## Degree of spin polarisation near the Fermi level, net spin moment per atom, lattice parameter a and Fermi velocity of crystals of space group Pmmm that contain palladium

For 9 crystals of space group Pmmm that contain palladium, I calculated degree of spin polarisation near the Fermi level, net spin moment per atom, lattice parameter a and Fermi velocity with PBEsol in Quantum ESPRESSO, and the table collects them.

```
crystal   degree of spin polarisation (%)  net moment per atom (μB)   a (Å)  mean Fermi velocity (×10⁵ m/s)
Ni3Pd                                79.8                      0.59  2.5777                             2.3
CoNiPd2                              72.1                      0.84  2.6490                             2.8
Fe2CoPd                              71.6                      1.90  2.7134                             2.9
FeCoCuPd                             65.7                      1.25  3.4933                             3.0
Co2PdPt                              69.2                      1.14  2.6450                             3.1
FeCoPdRh                             29.6                      1.44  3.6116                             3.2
MnFeCoPd                             54.0                      2.18  3.0648                             3.2
FeNiPdRh                              8.5                      1.22  3.5784                             3.6
Mn2PdPt                              31.4                      2.19  2.8992                             5.6
```

- For Ni3Pd the lattice parameter a is 2.5777 Å, the smallest in the set, whereas FeCoPdRh reaches 3.6116 Å, the largest.
- There is a tendency for degree of spin polarisation near the Fermi level and lattice parameter a to move in opposite directions: where the degree of spin polarisation near the Fermi level is higher, the lattice parameter a is usually smaller.
- FeCoCuPd goes against this: its degree of spin polarisation near the Fermi level is higher than that of Mn2PdPt (65.7 % against 31.4 %), yet its lattice parameter a is larger, 3.4933 Å against 2.8992 Å.